## Density of states near the Fermi level, outward shift of the neighbours and maximum shift of a host atom for a set of point defects in crystals that contain titanium

The following table gives the calculated density of states near the Fermi level, outward shift of the neighbours and maximum shift of a host atom for each of 13 point defects in crystals that contain titanium. All values were obtained with PBEsol in VASP.

| crystal | crystal structure | defect | DOS within 0.4 eV of the Fermi level (states/eV per atom) | mean outward shift of neighbours (Å) | max. shift of a host atom (Å) |
|---|---|---|---|---|---|
| TiTaB4 | P6/mmm | B vacancy, cell of 23 atoms | 0.17 | -0.01 | 0.0 |
| HfTiSi4 | Amm2 | Si vacancy (site 3 of 4), cell of 29 atoms | 0.29 | -0.02 | 0.1 |
| TiNbC2 | R-3m | Ti-on-Nb antisite, cell of 28 atoms | 0.30 | -0.02 | 0.0 |
| Ti2CN | P4/mmm | N vacancy, +1% biaxial strain in the (001) plane, cell of 31 atoms | 0.30 | 0.11 | 0.1 |
| ZrHfTi2N4 | Pmm2 | Zr vacancy, cell of 31 atoms | 0.31 | 0.06 | 0.1 |
| NaTi2O4 | spinel | Na vacancy, cell of 27 atoms | 0.31 | -0.02 | 0.1 |
| Ti3CN2 | I4/mmm | N vacancy, cell of 29 atoms | 0.33 | 0.10 | 0.1 |
| TiTaSi4 | F222 | Si vacancy (14-fold site), cell of 35 atoms | 0.34 | -0.04 | 0.2 |
| TiNbAlC | P-6m2 | C-on-Al antisite (next to 6 Al and 6 Ti), +0.5% biaxial strain in the (0001) plane, cell of 32 atoms | 0.37 | -0.03 | 0.1 |
| TiOs | CsCl type | Ti vacancy, cell of 31 atoms | 0.39 | 0.01 | 0.1 |
| HfTiVN3 | P3m1 | Hf vacancy, cell of 23 atoms | 0.39 | 0.03 | 0.2 |
| ZrHf2TiSi8 | C222 | Si vacancy (next to 2 Hf, 9 Si, 1 Ti and 2 Zr), cell of 23 atoms | 0.44 | -0.01 | 0.1 |
| TiNiSi4 | R-3m | Ti-on-Si antisite (7-fold site), cell of 24 atoms | 0.53 | 0.07 | 0.4 |

Of the crystals in the table, the Ti-on-Si antisite in TiNiSi4 has the highest density of states near the Fermi level, at 0.53 states/eV per atom, and the B vacancy in TiTaB4 the lowest, at 0.17 states/eV per atom. A general tendency may be observed here: the larger the maximum shift of a host atom, the higher, as a rule, the density of states near the Fermi level. One exception is the Si vacancy in TiTaSi4. Its maximum shift of a host atom of 0.2 Å exceeds the 0.1 Å of the Si vacancy in ZrHf2TiSi8, while its density of states near the Fermi level, at 0.34 states/eV per atom, is lower than that of the Si vacancy in ZrHf2TiSi8, at 0.44 states/eV per atom. The 4 crystals that contain silicon have a mean density of states near the Fermi level of 0.40 states/eV per atom, the others one of 0.32 states/eV per atom.